Crystals of space group P4/mmm: effective electron mass and density

This table holds calculated effective electron mass and density for 14 crystals of space group P4/mmm. The method is LDA, and the program is Quantum ESPRESSO 7.5. Mean atomic mass comes from the formula, not from the calculations.

```
crystal,electron mass (mₑ),density (g/cm³),mean atomic mass (u)
Ba2HfPbO6,0.205,8.672,75.63
KLaHf2O6,0.545,7.857,63.10
Ba2HfTiO6,0.603,7.537,59.70
SrCaHf2O6,0.473,7.232,58.07
La2ScGaO6,0.569,6.768,48.85
BaCdF4,0.466,5.868,54.29
Ca2ZrHfO6,0.487,5.622,44.59
SrZrTeO2,0.267,5.556,67.69
KLaTi2O6,0.574,5.353,36.97
SrCaZr2O6,0.482,4.960,40.61
Ca2TiSnO6,0.610,4.798,34.27
SrCaTi2O6,0.512,4.711,31.94
Ca2SeS,0.366,3.462,47.80
CaMg2PN,0.064,2.808,26.73
```

Effective electron mass ranges from 0.064 mₑ for CaMg2PN to 0.610 mₑ for Ca2TiSnO6. Here mean atomic mass says little about effective electron mass. For the 11 crystals that contain oxygen, the mean effective electron mass comes to 0.484 mₑ. The remaining crystals give 0.299 mₑ.

Volumes from LDA are usually slightly smaller than measured ones, which makes densities slightly too high. Such calculations say nothing about whether every one of these crystals can be made, and some have been described only on paper.